Results for crystals of space group Pmc2_1: lattice parameter c and lattice parameter b

We calculated the lattice parameter c and lattice parameter b of 7 crystals of space group Pmc2_1 with rSCAN, using VASP 6.6.1, and collected the results in this table.

| crystal | c (Å) | b (Å) |
|---|---|---|
| TiSiO4 | 5.1172 | 7.5288 |
| ZrPtSi2 | 6.1157 | 6.9135 |
| GaAlP2 | 6.3407 | 6.6626 |
| PdIrGe2 | 5.5800 | 6.2620 |
| PdPtGe2 | 5.7663 | 6.2032 |
| GaAlN2 | 5.0879 | 5.4364 |
| WMoN2 | 5.6543 | 4.9981 |

The lattice parameter b ranges from 4.9981 Å for WMoN2 up to 7.5288 Å for TiSiO4. Sorting by lattice parameter b doesn't bring the lattice parameter c into any clear order here.